# Surface energy, mean nearest-neighbour distance and band gap of films that contain strontium

The table below lists the surface energy, mean nearest-neighbour distance and band gap of 6 films that contain strontium, calculated with PBEsol in CP2K 2026.2.

```
crystal         crystal structure    film  surface energy (J/m²)  mean nearest-neighbour distance (Å)  band gap (eV)
SrC2(110)                  I4/mmm  11.6 Å                   0.40                                1.760           1.48
Sr2InPO6(110)               Fm-3m   8.2 Å                   1.68                                1.946           0.00
SrTa2O6(10-11)              P-31m  10.4 Å                   0.76                                1.966           4.41
Sr2TiO4(100)               I4/mmm   7.7 Å                   1.04                                2.075           2.36
Sr2PdO3(010)                 Immm   4.0 Å                   1.05                                2.138           0.58
SrF2(110)                fluorite  14.3 Å                   0.62                                2.472           5.76
```

Of the crystals in the table, Sr2InPO6(110) has the highest surface energy (1.68 J/m²) and SrC2(110) the lowest surface energy (0.40 J/m²). The surface energy and the band gap broadly move in opposite directions. A crystal with a higher surface energy will usually have a smaller band gap, though not always. SrTa2O6(10-11) and SrC2(110) go against this tendency. The surface energy is higher for SrTa2O6(10-11) (0.76 J/m²) than for SrC2(110) (0.40 J/m²), whereas the band gap of SrTa2O6(10-11), 4.41 eV, is larger than that of SrC2(110), 1.48 eV.